For 15 crystals that contain iron we compute the net spin moment per atom and volume per atom with PBE, using VASP 6.6.1, and collect the results in the table below. We derive the mean atomic mass from the formula alone, not from the calculations. As a rule, PBE yields slightly larger volumes than measurement and therefore slightly smaller densities.

<table>
<tr><th>crystal</th><th>structure</th><th>net moment per atom (μB)</th><th>mean atomic mass (u)</th><th>volume per atom (Å³)</th></tr>
<tr><td>Hf3Ga3FePd2</td><td>P-6</td><td>0.02</td><td>112.59</td><td>16.7</td></tr>
<tr><td>Y10Cd3Fe</td><td>P6_3/mmc</td><td>0.00</td><td>91.58</td><td>27.9</td></tr>
<tr><td>FeCu5Sn6</td><td>R-3</td><td>0.14</td><td>90.49</td><td>19.1</td></tr>
<tr><td>TiFeCoPt</td><td>P4mm</td><td>0.84</td><td>89.43</td><td>13.6</td></tr>
<tr><td>Sr14Fe3As12</td><td>R3</td><td>0.41</td><td>79.08</td><td>29.2</td></tr>
<tr><td>TaMnFe4</td><td>P-6m2</td><td>1.66</td><td>76.54</td><td>12.7</td></tr>
<tr><td>FeNi6Pt</td><td>R-3m</td><td>0.86</td><td>75.39</td><td>11.7</td></tr>
<tr><td>ZnFeNiSn</td><td>P4mm</td><td>0.61</td><td>74.66</td><td>14.5</td></tr>
<tr><td>Ba2Fe4SbP3</td><td>Amm2</td><td>0.00</td><td>71.27</td><td>19.4</td></tr>
<tr><td>FeCo2Ni</td><td>R3m</td><td>1.57</td><td>58.10</td><td>11.1</td></tr>
<tr><td>ZrFe4Si2</td><td>P4_2/mnm</td><td>0.52</td><td>52.97</td><td>12.7</td></tr>
<tr><td>Sr3Al7Fe2</td><td>R-3m</td><td>0.00</td><td>46.95</td><td>20.8</td></tr>
<tr><td>Ti2Fe12P7</td><td>P-6</td><td>0.05</td><td>46.79</td><td>11.3</td></tr>
<tr><td>YAl8Fe4</td><td>I4/mmm</td><td>0.41</td><td>40.63</td><td>14.6</td></tr>
<tr><td>LiFeP2O7</td><td>P2_1</td><td>0.45</td><td>21.52</td><td>12.3</td></tr>
</table>

A larger volume per atom tends to go with a smaller net spin moment per atom in this table. One exception concerns ZnFeNiSn and Ti2Fe12P7: ZnFeNiSn has the larger volume per atom, 14.5 Å³ compared with 11.3 Å³, but its net spin moment per atom, 0.61 μB, is larger than the 0.05 μB of Ti2Fe12P7.